Calculations with PET-OMAD-S in UPET 0.3.1 gave the change in volume per atom and distance to the site's neighbours of the 17 point defects in crystals that contain phosphorus in this table.

```
crystal,crystal structure,defect,change in volume (%),mean distance to neighbours (Å)
AlB4PN4,R3m,"Si-doped, cell of 40 atoms",2.519,1.71
AlBP2,C2/m,25% Ge,2.278,2.03
Ga5AsP2N2,R3m,"C-doped, cell of 30 atoms",-0.082,2.06
CaCuP,P6_3/mmc,"Zn-doped, cell of 24 atoms",0.919,2.34
TaWMoP3,Cm,16.7% C,-4.380,2.34
AlGaIn2P4,Cm,"Ge-doped, −2% biaxial strain in the (001) plane, cell of 32 atoms",0.088,2.34
Ga2AsP,P-4m2,"6.25% Si, +1% biaxial strain in the (001) plane",-0.355,2.34
GaIn2P3,Imm2,"Zn-doped, cell of 30 atoms",-0.173,2.36
Al4AsP3,R3m,"Ge-doped, cell of 32 atoms",0.293,2.43
NbP,Imm2,"Si-doped, −3% biaxial strain in the (100) plane, cell of 36 atoms",0.236,2.53
GaIn2SbP2,P3m1,12.5% Mg,-0.811,2.57
Al5GaAs3P2N,Cm,"Sn-doped, cell of 36 atoms",2.305,2.57
Ta2AsP,Imm2,"Zr-doped, cell of 36 atoms",0.846,2.61
AlGa2Sb2P,P3m1,"Ge-doped, cell of 24 atoms",0.112,2.64
In5As4P,R3m,"S-doped, cell of 30 atoms",-0.274,2.65
GaInSbP,P3m1,"As-doped, +2% biaxial strain in the (0001) plane, cell of 36 atoms",0.227,2.66
In4As3P,P-42m,"Se-doped, +1.6% biaxial strain in the (001) plane, cell of 32 atoms",0.861,2.77
```

Of these, Se-doped In4As3P has the largest distance to the site's neighbours (2.77 Å) and Si-doped AlB4PN4 the smallest distance to the site's neighbours (1.71 Å). The change in volume per atom gives no clear guide to the distance to the site's neighbours here. For the 3 crystals that contain nitrogen, the mean distance to the site's neighbours is 2.11 Å. For the rest it is 2.47 Å. The change in volume per atom of AlBP2 with 25% Ge, 2.278 %, is close to that of Sn-doped Al5GaAs3P2N, 2.305 %. The distance to the site's neighbours is not: 2.03 Å for AlBP2 with 25% Ge, 2.57 Å for Sn-doped Al5GaAs3P2N.